**Calculated values of lattice parameter a, band gap and formation energy for crystals with the rock-salt structure**

Using CP2K with PBE+D4, I obtained the lattice parameter a, band gap and formation energy of 9 crystals with the rock-salt structure, listed in the table below.

| crystal | a (Å) | band gap (eV) | formation energy (eV/atom) |
|---|---|---|---|
| SiC | 4.0119 | 0.000 | 0.404 |
| InN | 4.6883 | 0.000 | 0.127 |
| CdTe | 6.0585 | 0.000 | -0.299 |
| AgI | 6.0576 | 0.608 | -0.452 |
| AgBr | 5.7422 | 0.623 | -0.497 |
| AgCl | 5.5420 | 0.884 | -0.534 |
| AgF | 4.9600 | 0.000 | -0.912 |
| SrO | 5.1982 | 3.403 | -2.811 |
| LiF | 4.0533 | 8.890 | -3.005 |

As a rule, though with some exceptions, I find a smaller band gap for crystals whose formation energy is higher. For AgI and AgF, the trend is reversed: AgI has the higher formation energy of the two (-0.452 eV/atom and -0.912 eV/atom), but the band gap of AgI (0.608 eV) is larger than that of AgF (0.000 eV). For the series AgF 0.000 eV, AgCl 0.884 eV, AgBr 0.623 eV, AgI 0.608 eV, in which a single element moves down its group, the band gap rises at some steps and falls at others.

I note that PBE+D4 usually gives band gaps smaller than those measured.